Crystals that contain indium: density, elastic constant C12 and elastic constant C44

Calculated quantities: density, elastic constant C12 and elastic constant C44. Set: 7 crystals that contain indium. Method: PBE. Program: GPAW 26.7.0.

| crystal | structure | density (g/cm³) | C12 (GPa) | C44 (GPa) |
|---|---|---|---|---|
| In4SbAs3 | P-43m | 5.4 | 36 | 30 |
| InSb | wurtzite | 5.4 | 27 | 16 |
| LiIn2Rh | Heusler | 8.1 | 80 | 63 |
| Li2InPb | Heusler | 6.6 | 29 | 23 |
| InPb | CsCl type | 9.0 | 40 | 12 |
| InI | CsCl type | 5.3 | 11 | 4 |
| Ga2InSb3 | P6_3mc | 5.4 | 29 | 20 |

Density ranges from 5.3 g/cm³ for InI to 9.0 g/cm³ for InPb. On the whole, density follows elastic constant C12. Entries with a higher elastic constant C12 mostly show a higher density.

Compare In4SbAs3 (elastic constant C12 36 GPa, density 5.4 g/cm³) with Li2InPb (elastic constant C12 29 GPa, density 6.6 g/cm³). Here the crystal with the higher elastic constant C12 has the lower density. The 3 crystals that contain antimony have a mean density of 5.4 g/cm³. The others have a mean of 7.2 g/cm³.